**Longitudinal speed of sound, transverse speed of sound and Young's modulus in a set of crystals of two elements**

GPAW 26.7.0 was used with revPBE for all entries. The table holds longitudinal speed of sound, transverse speed of sound and Young's modulus. It covers 15 crystals of two elements.

<table>
<tr><th>crystal</th><th>longitudinal speed of sound (km/s)</th><th>transverse speed of sound (km/s)</th><th>Young's modulus (GPa)</th></tr>
<tr><td>PbTe (rock salt)</td><td>2.928</td><td>1.723</td><td>56.35</td></tr>
<tr><td>InAs (zinc blende)</td><td>3.888</td><td>2.188</td><td>63.42</td></tr>
<tr><td>PbSe (rock salt)</td><td>3.172</td><td>1.833</td><td>64.92</td></tr>
<tr><td>AlSb (wurtzite)</td><td>4.590</td><td>2.650</td><td>70.76</td></tr>
<tr><td>PbS (rock salt)</td><td>3.495</td><td>2.008</td><td>72.47</td></tr>
<tr><td>ScBi (rock salt)</td><td>3.546</td><td>1.971</td><td>74.75</td></tr>
<tr><td>ScSb (rock salt)</td><td>4.518</td><td>2.534</td><td>87.01</td></tr>
<tr><td>GaAs (zinc blende)</td><td>4.716</td><td>2.803</td><td>94.59</td></tr>
<tr><td>SiGe7 (P-43m)</td><td>4.953</td><td>3.036</td><td>102.86</td></tr>
<tr><td>MgO (wurtzite)</td><td>7.989</td><td>4.200</td><td>123.73</td></tr>
<tr><td>SiGe (zinc blende)</td><td>6.242</td><td>3.841</td><td>131.48</td></tr>
<tr><td>Si5Ge3 (P-43m)</td><td>6.671</td><td>4.089</td><td>135.54</td></tr>
<tr><td>Si3Ge (P-4m2)</td><td>7.207</td><td>4.396</td><td>140.48</td></tr>
<tr><td>TiCo (CsCl type)</td><td>6.161</td><td>3.223</td><td>177.93</td></tr>
<tr><td>AlN (zinc blende)</td><td>10.478</td><td>6.110</td><td>289.93</td></tr>
</table>

Compare the transverse speed of sound with the Young's modulus. Crystals with a higher transverse speed of sound mostly have a higher Young's modulus too. This is a tendency, not a rule. An exception is MgO compared with TiCo. Its transverse speed of sound is higher: 4.200 km/s versus 3.223 km/s. Its Young's modulus is lower: 123.73 GPa versus 177.93 GPa.